## Computed band gap, mean nearest-neighbour distance and reflectance at 589 nm for crystals that contain tantalum

The table below lists the band gap, mean nearest-neighbour distance and reflectance at 589 nm of 13 crystals that contain tantalum, calculated with PBEsol in VASP.

```json
[
  {"crystal": "CaTa2Bi2O9", "structure": "I4/mmm", "band gap (eV)": 2.1, "mean nearest-neighbour distance (Å)": 2.096, "reflectance at 589 nm (%)": 21},
  {"crystal": "Ta3NbAl12", "structure": "Im-3m", "band gap (eV)": 0.0, "mean nearest-neighbour distance (Å)": 2.803, "reflectance at 589 nm (%)": 53},
  {"crystal": "TaAg3", "structure": "P4/mmm", "band gap (eV)": 0.0, "mean nearest-neighbour distance (Å)": 2.771, "reflectance at 589 nm (%)": 59},
  {"crystal": "TaAlPb2O6", "structure": "P4/mmm", "band gap (eV)": 1.4, "mean nearest-neighbour distance (Å)": 2.083, "reflectance at 589 nm (%)": 23},
  {"crystal": "TaRuPb2O6", "structure": "P4/mmm", "band gap (eV)": 0.0, "mean nearest-neighbour distance (Å)": 2.121, "reflectance at 589 nm (%)": 30},
  {"crystal": "Ta2PdO6", "structure": "P4_2/mnm", "band gap (eV)": 0.0, "mean nearest-neighbour distance (Å)": 2.001, "reflectance at 589 nm (%)": 20},
  {"crystal": "TaPt", "structure": "CsCl type", "band gap (eV)": 0.0, "mean nearest-neighbour distance (Å)": 2.781, "reflectance at 589 nm (%)": 82},
  {"crystal": "Zr2TiTaN2", "structure": "Amm2", "band gap (eV)": 0.0, "mean nearest-neighbour distance (Å)": 2.139, "reflectance at 589 nm (%)": 51},
  {"crystal": "TiTaSn2O6", "structure": "Fm-3m", "band gap (eV)": 0.0, "mean nearest-neighbour distance (Å)": 2.144, "reflectance at 589 nm (%)": 16},
  {"crystal": "Y2TaNbO8", "structure": "P2", "band gap (eV)": 3.6, "mean nearest-neighbour distance (Å)": 1.973, "reflectance at 589 nm (%)": 17},
  {"crystal": "TaNbIn2O8", "structure": "P2", "band gap (eV)": 3.4, "mean nearest-neighbour distance (Å)": 1.961, "reflectance at 589 nm (%)": 17},
  {"crystal": "KTaO3", "structure": "cubic perovskite", "band gap (eV)": 2.1, "mean nearest-neighbour distance (Å)": 2.160, "reflectance at 589 nm (%)": 20},
  {"crystal": "TaAg", "structure": "CsCl type", "band gap (eV)": 0.0, "mean nearest-neighbour distance (Å)": 2.818, "reflectance at 589 nm (%)": 55}
]
```

The reflectance at 589 nm ranges from 16 % for TiTaSn2O6 to 82 % for TaPt. Crystals with a higher reflectance at 589 nm tend to have a larger mean nearest-neighbour distance as well, although the relation is not strict. Compared with TiTaSn2O6, TaAlPb2O6 has the higher reflectance at 589 nm (23 % against 16 %) and nevertheless the smaller mean nearest-neighbour distance (2.083 Å against 2.144 Å), contrary to the tendency. The 8 crystals that contain oxygen have a mean reflectance at 589 nm of 20 %, against 60 % for the remaining crystals.